### Table of maximum atomic spin moment, volume per atom and formation energy for crystals of space group P6/mmm

The table lists the maximum atomic spin moment, volume per atom and formation energy of 6 crystals of space group P6/mmm, calculated with PBE in VASP.

```json
[
  {"crystal": "LaOs3Pb2", "max. spin moment of an atom (μB)": 0.1, "volume per atom (Å³)": 21.5, "formation energy (eV/atom)": 0.63},
  {"crystal": "Ca2MnSi3", "max. spin moment of an atom (μB)": 3.8, "volume per atom (Å³)": 26.2, "formation energy (eV/atom)": 0.45},
  {"crystal": "MgCr6Ge6", "max. spin moment of an atom (μB)": 0.0, "volume per atom (Å³)": 14.1, "formation energy (eV/atom)": -0.03},
  {"crystal": "MnNi6Ge6", "max. spin moment of an atom (μB)": 3.4, "volume per atom (Å³)": 13.3, "formation energy (eV/atom)": -0.22},
  {"crystal": "LuCr6Si6", "max. spin moment of an atom (μB)": 0.0, "volume per atom (Å³)": 13.2, "formation energy (eV/atom)": -0.37},
  {"crystal": "HfNi6Si2Ge4", "max. spin moment of an atom (μB)": 0.0, "volume per atom (Å³)": 13.1, "formation energy (eV/atom)": -0.44}
]
```

Where the formation energy is higher, the volume per atom is usually larger as well. LaOs3Pb2 has a higher formation energy than Ca2MnSi3 (0.63 eV/atom against 0.45 eV/atom). Its volume per atom, at 21.5 Å³, is nevertheless smaller than the 26.2 Å³ of Ca2MnSi3. The 3 crystals that contain germanium have a mean volume per atom of 13.5 Å³. The others average 20.3 Å³. The largest volume per atom is found for Ca2MnSi3 and the smallest for HfNi6Si2Ge4, with 26.2 Å³ and 13.1 Å³. Calculations with PBE usually overestimate volumes slightly, so the densities come out slightly too low.